## Calculated outward shift of the neighbours and density of states near the Fermi level of point defects in crystals that contain selenium

This table records the outward shift of the neighbours and density of states near the Fermi level calculated for 13 point defects in crystals that contain selenium. CP2K 2026.2 was used with LDA throughout.

\begin{tabular}{lrrrr}
\hline
crystal & crystal structure & defect & mean outward shift of neighbours (Å) & DOS within 0.4 eV of the Fermi level (states/eV per atom) \\
\hline
ZrMoTe2Se2 & Pm & Se-on-Te antisite (3-fold site), cell of 24 atoms & -0.010 & 0.48 \\
Sc2ZrAs2Se2 & Pmmm & As vacancy (6-fold site), cell of 27 atoms & 0.040 & 0.46 \\
ZrTiSe2S2 & P-3m1 & Ti vacancy, cell of 23 atoms & 0.052 & 0.44 \\
TiMoTe2Se2 & P-6m2 & Te vacancy, cell of 23 atoms & 0.287 & 0.43 \\
TiSe2 & CdI2 type & Se vacancy, cell of 26 atoms & 0.277 & 0.41 \\
GeSb2Se4 & R-3m & Ge-on-Se antisite (next to 3 Ge and 3 Se), cell of 28 atoms & -0.102 & 0.38 \\
Sn2Te2SeS & P3m1 & Te vacancy (site 2 of 2), cell of 23 atoms & 0.024 & 0.35 \\
TiSeS & P3m1 & Ti vacancy, cell of 26 atoms & 0.033 & 0.34 \\
ZrTiSe4 & P2/m & Zr vacancy, cell of 23 atoms & -0.081 & 0.34 \\
TiMoSe4 & P-6m2 & Se vacancy (next to 3 Ti), cell of 23 atoms & 0.254 & 0.29 \\
GeSnSe4 & P-3m1 & Ge-on-Sn antisite, cell of 36 atoms & -0.106 & 0.28 \\
TiSnSe4 & P-3m1 & Sn-on-Ti antisite, cell of 24 atoms & 0.122 & 0.27 \\
ZrSnSe2S2 & Pm & Se vacancy (next to 2 Sn and 1 Zr), cell of 23 atoms & 0.204 & 0.18 \\
\hline
\end{tabular}

The calculated density of states near the Fermi level was highest for the Se-on-Te antisite in ZrMoTe2Se2 (0.48 states/eV per atom) and lowest for the Se vacancy in ZrSnSe2S2 (0.18 states/eV per atom). The densities of states near the Fermi level did not follow the outward shifts of the neighbours in any clear way. Averaged over the 4 crystals that contain tin, the density of states near the Fermi level was 0.27 states/eV per atom. For the rest it was 0.40 states/eV per atom.